Properties of crystals of space group P3m1 that contain selenium: volume per atom and formation energy

Using SIESTA, the volume per atom and formation energy of 12 crystals of space group P3m1 that contain selenium were calculated with vdW-DF-C09. The results are tabulated below.

```
crystal     volume per atom (Å³)  formation energy (eV/atom)
GaIn7WSe7                   26.8                      -0.167
Pb2TeSe                     39.0                      -0.275
MoSnSe4                     22.9                      -0.308
GaIn7TeSe7                  29.2                      -0.457
W2TeSe2S                    20.8                      -0.476
VWTe2SeS                    21.5                      -0.479
In4Se3S                     28.5                      -0.540
ScGe2SbSe5                  24.1                      -0.708
ZrWSe4                      22.1                      -0.785
Al4Se3S                     24.1                      -0.802
Nb2TeSe2S                   22.4                      -0.860
ZrTeSe                      27.1                      -1.172
```

No consistent tendency links the volume per atom to the formation energy among the listed crystals. The mean formation energy is -0.388 eV/atom for the 3 crystals that contain indium and -0.652 eV/atom for all others.